### The density of states near the Fermi level and defect formation energy of point defects in crystals that contain lithium

We calculate the density of states near the Fermi level and defect formation energy of 9 point defects in crystals that contain lithium with PBEsol in Quantum ESPRESSO, and the following table reports the results.

| crystal | crystal structure | defect | DOS within 0.4 eV of the Fermi level (states/eV per atom) | defect formation energy (eV) |
|---|---|---|---|---|
| CaLi2 | cubic Laves | H interstitial, cell of 25 atoms | 0.712 | -0.638 |
| Li3Pb | Fm-3m | H interstitial, cell of 33 atoms | 0.306 | 0.277 |
| LiAl | R-3m | Li vacancy, +2% biaxial strain in the (111) plane, cell of 31 atoms | 0.147 | 0.504 |
| LiHg | R-3m | N interstitial, cell of 33 atoms | 0.298 | 0.586 |
| LiPd2Ge | Heusler | Pd vacancy, cell of 31 atoms | 0.389 | 0.857 |
| LiIn | CsCl type | Li vacancy, cell of 31 atoms | 0.312 | 0.862 |
| NaLiAu2Ge2 | Imm2 | Au vacancy, cell of 23 atoms | 0.284 | 1.291 |
| LiTiS2 | P-3m1 | Li-on-Ti antisite, cell of 36 atoms | 0.366 | 1.368 |
| LiMnPd2 | Heusler | Li vacancy, cell of 31 atoms | 0.331 | 1.783 |

In this table the density of states near the Fermi level and the defect formation energy show no clear relation. All defects here carry no charge. Their energies assume that atoms are exchanged with the pure elements.